Crystals of three elements, calculated elastic constant C13, density and volume per atom

For 13 crystals of three elements, the elastic constant C13, density and volume per atom were calculated with PET-OMat-S using UPET. The results are given below.

| crystal | structure | C13 (GPa) | density (g/cm³) | volume per atom (Å³) |
|---|---|---|---|---|
| GdHgPb | P6_3/mmc | 30.4 | 11.394 | 27.450 |
| VAuTe2 | P-3m1 | 53.2 | 8.823 | 23.673 |
| KNaSi7 | P3m1 | 26.5 | 2.388 | 19.987 |
| ScTiSi | P4/nmm | 54.1 | 3.684 | 18.165 |
| ZrSiS | P4/nmm | 73.2 | 4.891 | 17.129 |
| Rh2WMo | P4/mmm | 179.7 | 13.574 | 14.851 |
| Ni2IrSi6 | P-3m1 | 131.6 | 6.245 | 14.124 |
| Y3In2N5 | R-3m | 77.3 | 6.698 | 14.043 |
| CoCuSi4 | R-3m | 102.0 | 4.758 | 13.658 |
| Fe4Ni2Cu | R-3m | 73.4 | 8.284 | 11.579 |
| LuAlN2 | P4/mmm | 100.5 | 8.357 | 11.424 |
| Zr2W3N5 | R-3m | 209.0 | 12.149 | 10.989 |
| V3C2F | P-4m2 | 86.2 | 4.940 | 10.972 |

Where the volume per atom is larger, the elastic constant C13 is usually lower. The tendency does not hold for Rh2WMo and Fe4Ni2Cu. The volume per atom of Rh2WMo is larger, 14.851 Å³ against 11.579 Å³, but its elastic constant C13, 179.7 GPa, is higher than that of Fe4Ni2Cu, 73.4 GPa.

One more deviation occurs between Ni2IrSi6 and V3C2F. Despite the larger volume per atom of Ni2IrSi6 (14.124 Å³, compared with 10.972 Å³ for V3C2F), its elastic constant C13 is higher: 131.6 GPa against 86.2 GPa. Crystals that contain nitrogen, 3 in number, average an elastic constant C13 of 128.9 GPa. The rest average 81.0 GPa.